# Crystals that contain lead: calculated maximum zone-centre phonon frequency without LO shift and mean nearest-neighbour distance

For 10 crystals that contain lead, the maximum zone-centre phonon frequency without LO shift and mean nearest-neighbour distance were calculated with PBE using VASP, and the values are given below.

<table>
<tr><th>crystal</th><th>structure</th><th>max. phonon at Γ, no LO shift (cm⁻¹)</th><th>mean nearest-neighbour distance (Å)</th></tr>
<tr><td>HfTiPb2O6</td><td>Fm-3m</td><td>798.9</td><td>2.1631</td></tr>
<tr><td>ZrTiPb2O6</td><td>R3m</td><td>766.3</td><td>2.0675</td></tr>
<tr><td>AlPb2BiO6</td><td>Fm-3m</td><td>680.8</td><td>2.1363</td></tr>
<tr><td>MgCdPb2O4</td><td>Pm</td><td>558.7</td><td>2.1038</td></tr>
<tr><td>MgPbO3</td><td>R3c</td><td>537.4</td><td>2.0978</td></tr>
<tr><td>Si2Pb</td><td>I-4m2</td><td>397.2</td><td>2.5567</td></tr>
<tr><td>Ca2PbP2</td><td>P-4m2</td><td>226.6</td><td>2.9581</td></tr>
<tr><td>Ta2ZnPb</td><td>Pmmm</td><td>177.2</td><td>2.8351</td></tr>
<tr><td>GePbSe4</td><td>Cmmm</td><td>173.5</td><td>2.6136</td></tr>
<tr><td>SnPbTeSe</td><td>R3m</td><td>122.2</td><td>3.0985</td></tr>
</table>

For HfTiPb2O6 a maximum zone-centre phonon frequency without LO shift of 798.9 cm⁻¹ was obtained, the highest in the set, and for SnPbTeSe one of 122.2 cm⁻¹, the lowest. A tendency is seen for the mean nearest-neighbour distance to fall as the maximum zone-centre phonon frequency without LO shift rises: a higher maximum zone-centre phonon frequency without LO shift mostly goes with a smaller mean nearest-neighbour distance. This tendency is not followed by HfTiPb2O6 and MgPbO3. Although HfTiPb2O6 has the higher maximum zone-centre phonon frequency without LO shift (798.9 cm⁻¹, compared with 537.4 cm⁻¹ for MgPbO3), its mean nearest-neighbour distance of 2.1631 Å is larger than the 2.0978 Å of MgPbO3.